## Table of maximum atomic spin moment and volume per atom for crystals that contain cobalt

The table below covers 13 crystals that contain cobalt. Its columns give the maximum atomic spin moment and volume per atom. None of these values was measured. They come from PBE+U calculations in VASP 6.6.1.

| crystal | structure | max. spin moment of an atom (μB) | volume per atom (Å³) |
|---|---|---|---|
| Li4ScCo3O8 | R-3m | 0.0 | 8.7 |
| Sr5Co2MoO10 | I4/mmm | 2.2 | 14.3 |
| SrLa2CoO5 | I4/mcm | 2.6 | 15.1 |
| CoCuAsO4 | Cmcm | 2.7 | 11.5 |
| CoNiO2 | R-3m | 2.7 | 9.5 |
| CoSn2P2O10 | P2_1/c | 2.7 | 12.7 |
| CoPt2IrO6 | Cmmm | 2.7 | 11.5 |
| CoAgP2O7 | P2_1 | 2.8 | 13.2 |
| ZnCoNiF6 | P4_2nm | 2.8 | 11.9 |
| Rb2CoNiF6 | P4/mmm | 2.8 | 14.4 |
| NaCo2BiO6 | P4mm | 3.0 | 12.8 |
| Cs2Fe3CoF10 | P-1 | 3.8 | 17.2 |
| EuFe6Co6C6 | R-3m | 6.7 | 9.7 |

EuFe6Co6C6 has the largest maximum atomic spin moment in the table, at 6.7 μB. Li4ScCo3O8 has the smallest maximum atomic spin moment, at 0.0 μB. In this table, the maximum atomic spin moment and the volume per atom show no clear relation. Among the crystals that contain oxygen, 9 in all, the mean maximum atomic spin moment is 2.4 μB. Among the others it is 4.0 μB.